The longitudinal speed of sound, elastic constant C33 and minimum direct gap of crystals that contain bromine as calculated

The longitudinal speed of sound, elastic constant C33 and minimum direct gap shown in the table for 9 crystals that contain bromine are not measured but computed, using PBEsol as implemented in VASP.

| crystal | longitudinal speed of sound (km/s) | C33 (GPa) | minimum direct gap (eV) |
|---|---|---|---|
| K2PtBr4 (P4/mmm) | 2.25 | 19.8 | 1.43 |
| CsBrO3 (R3m) | 2.70 | 25.4 | 3.92 |
| Cs2Rb2Br2O (I4/mmm) | 2.43 | 31.1 | 0.34 |
| Na4TlBrCl4 (R-3m) | 3.44 | 40.8 | 3.84 |
| AgBr (wurtzite) | 2.79 | 43.1 | 0.91 |
| MgSn2Br6 (P-31m) | 3.26 | 43.9 | 1.87 |
| PbBrF (P4/nmm) | 3.06 | 47.8 | 2.47 |
| LaBr3 (P6_3/m) | 3.21 | 58.6 | 3.22 |
| Sc3C2Br (P-3m1) | 6.85 | 182.1 | 0.45 |

The table suggests that the longitudinal speed of sound follows the elastic constant C33 in the same direction, so that a higher elastic constant C33 generally goes along with a higher longitudinal speed of sound. A counterexample is provided by PbBrF, whose elastic constant C33 of 47.8 GPa is higher than the 40.8 GPa of Na4TlBrCl4, while its longitudinal speed of sound (3.06 km/s) is nevertheless lower than the 3.44 km/s of Na4TlBrCl4. Sc3C2Br stands out with a longitudinal speed of sound of 6.85 km/s, the highest in the table, while the longitudinal speed of sound of K2PtBr4, at 2.25 km/s, is the lowest.